Using the unnamed code at the r2SCAN level, I obtained the effective electron mass and band gap for 12 crystals of space group Cm that contain oxygen, as tabulated below. I list the mean atomic mass for reference. It follows from the chemical formula rather than from the calculations.

| crystal | electron mass (mₑ) | mean atomic mass (u) | band gap (eV) |
|---|---|---|---|
| MgZnO2 | 0.3 | 30 | 2.6 |
| Mg2SiGeSn2O10 | 0.3 | 34 | 2.8 |
| NbIn2SbO8 | 0.4 | 48 | 2.6 |
| Zn2AlAgSO3 | 0.2 | 43 | 1.0 |
| YAl2InO6 | 0.3 | 35 | 3.4 |
| MgZn6CdO8 | 0.2 | 41 | 1.3 |
| Sc2Zn2GaInO8 | 0.3 | 38 | 2.3 |
| YAlGa2O6 | 0.3 | 35 | 3.7 |
| Ga2SiGeO7 | 0.3 | 32 | 3.6 |
| Gd3GaO6 | 0.4 | 64 | 3.0 |
| NbAl2SbO8 | 0.6 | 33 | 3.8 |
| Sc2SiSnO7 | 0.6 | 32 | 4.7 |

Crystals with a larger effective electron mass tend to have a larger band gap as well. Compare NbIn2SbO8 and YAlGa2O6. The effective electron mass of NbIn2SbO8 is larger (0.4 mₑ against 0.3 mₑ), but its band gap is smaller (2.6 eV against 3.7 eV), contrary to the tendency. In terms of band gap, Sc2SiSnO7 (4.7 eV) and Zn2AlAgSO3 (1.0 eV) mark the two ends of the set. The 4 crystals that contain zinc have a mean band gap of 1.8 eV, against 3.5 eV for the rest.